# Elastic constant C33 and elastic constant C11 of crystals that contain manganese

The table below lists the elastic constant C33 and elastic constant C11 of 11 crystals that contain manganese, calculated with PET-OMat-S in UPET. I added the mean atomic mass for comparison. It comes from the formula, not from the calculations.

\begin{tabular}{lrrr}
\hline
crystal & mean atomic mass (u) & C33 (GPa) & C11 (GPa) \\
\hline
Ca3Mn2O8 (R-3m) & 27.55 & 206 & 110 \\
Ca4Mn2In2O11 (P4/mmm) & 35.57 & 155 & 257 \\
MnFe5CoNi (P4/mmm) & 56.47 & 207 & 271 \\
MnFeCo2Ni4 (P-4m2) & 57.93 & 225 & 240 \\
MnFe3Co2Pd2 (P4mm) & 69.15 & 223 & 235 \\
V3Mn3Pb2 (P-6m2) & 91.50 & 234 & 132 \\
Mn3Fe2Pt3 (P-4m2) & 107.72 & 149 & 165 \\
MnFeNi3Ir3 (P-4m2) & 107.94 & 273 & 257 \\
MnHgTe2 (P-4m2) & 127.68 & 42 & 58 \\
Mn3Pt2Re3 (P-6m2) & 139.20 & 492 & 398 \\
MnHg3 (P4/mmm) & 164.18 & 51 & 51 \\
\hline
\end{tabular}

Mn3Pt2Re3 has the highest elastic constant C11 in the table, 398 GPa, and MnHg3 the lowest, 51 GPa. On the whole, the elastic constant C11 tends to be higher where the elastic constant C33 is higher. V3Mn3Pb2 and Ca4Mn2In2O11 go against this. The elastic constant C33 of V3Mn3Pb2 is higher (234 GPa against 155 GPa), but its elastic constant C11 is lower than that of Ca4Mn2In2O11 (132 GPa against 257 GPa). Compare Ca3Mn2O8 and MnFe5CoNi. Their elastic constants C33 are 206 GPa and 207 GPa, nearly equal, but their elastic constants C11 are 110 GPa and 271 GPa.

Calculations of this kind don't show whether all of these crystals can be made, and some of them exist only on paper.